# Ionisation energy and electron affinity of single layers

VASP 6.6.1 was used with HSE06 for all entries. The table holds ionisation energy and electron affinity. It covers 12 single layers. The structures came from an earlier relaxation. That relaxation used r2SCAN.

| crystal | ionisation energy (eV) | electron affinity (eV) |
|---|---|---|
| ZrTiSn2S8 | 7.1 | 6.062 |
| ZrS2 | 7.1 | 4.976 |
| BiSbTe2Se | 5.5 | 4.417 |
| PbBi2Te4 | 5.8 | 4.353 |
| Pt2SnTe2Se2S2 | 6.1 | 4.154 |
| W2Te3S | 5.1 | 3.633 |
| WTe2 | 5.0 | 3.601 |
| Ga4TeSeS2 | 6.2 | 3.421 |
| GeO | 6.3 | 2.978 |
| ZrO2 | 8.9 | 2.764 |
| CaMg4ZnCl12 | 9.1 | 2.574 |
| K2O | 2.4 | 1.110 |

Among these crystals, ZrTiSn2S8 has the largest electron affinity. K2O has the smallest one. The electron affinity and the ionisation energy show no clear relation in this table. Averages help here. The 3 crystals that contain oxygen reach a mean electron affinity of 2.284 eV. The rest give a mean of 4.132 eV.